# Crystals of space group Amm2 and their calculated densities of states near the Fermi level

Using VASP 6.6.1 at the rSCAN level, the densities of states near the Fermi level were computed for 14 crystals of space group Amm2, and the table below reports them. The geometries entering the workflow had already been relaxed using r2SCAN, not the method of the property calculations. The mean atomic mass listed here is derived from the formula, not computed by the workflow.

| crystal | DOS within 0.2 eV of the Fermi level (states/eV per atom) | mean atomic mass (u) |
|---|---|---|
| Nb2Al3CuRu4 | 0.50 | 73.5 |
| YNbCoAu | 0.47 | 109.4 |
| ZrNb3CN3 | 0.28 | 53.0 |
| ZrHf3CN3 | 0.25 | 85.1 |
| ZrNbFe2 | 1.02 | 74.0 |
| SrTiZnNi2 | 0.77 | 63.7 |
| Ta3Nb2N5 | 0.04 | 79.9 |
| TiIrSi4 | 0.43 | 58.7 |
| NbW | 0.63 | 138.4 |
| TaNb4C5 | 0.80 | 61.3 |
| TaNb4P5 | 0.20 | 70.7 |
| ZrNbIr2 | 0.58 | 142.1 |
| TiWSi4 | 0.53 | 57.3 |
| RhRu7 | 0.83 | 101.3 |

The mean atomic mass gives little indication of the density of states near the Fermi level here, since the two do not follow each other in any clear way. Although the mean atomic mass of Nb2Al3CuRu4 (73.5 u) is close to that of ZrNbFe2 (74.0 u), their density of states near the Fermi level differs clearly, at 0.50 states/eV per atom against 1.02 states/eV per atom.